Calculations with LDA in SIESTA gave the transverse speed of sound, longitudinal speed of sound and mean nearest-neighbour distance of 8 crystals with the cubic Laves structure. The table below shows the results.

| crystal | transverse speed of sound (km/s) | longitudinal speed of sound (km/s) | mean nearest-neighbour distance (Å) |
|---|---|---|---|
| TiZn2 | 3.6 | 6.214 | 2.595 |
| HfIr2 | 2.8 | 5.140 | 2.718 |
| NaCu2 | 2.8 | 4.969 | 2.615 |
| CaLi2 | 2.6 | 4.892 | 3.162 |
| NaAg2 | 2.2 | 4.015 | 2.897 |
| Li2Y | 2.0 | 4.069 | 3.014 |
| NaAu2 | 1.7 | 3.460 | 2.901 |
| Au2Pb | 1.4 | 3.243 | 2.949 |

Most crystals with a larger mean nearest-neighbour distance show a lower transverse speed of sound. CaLi2 and NaAu2 are an exception. CaLi2 has the larger mean nearest-neighbour distance (3.162 Å against 2.901 Å). Yet its transverse speed of sound is higher, at 2.6 km/s against 1.7 km/s. The series NaCu2 2.615 Å, NaAg2 2.897 Å, NaAu2 2.901 Å shows a steady rise in the mean nearest-neighbour distance down the group. Of the crystals in the table, CaLi2 has the largest mean nearest-neighbour distance, at 3.162 Å. TiZn2 has the smallest, at 2.595 Å.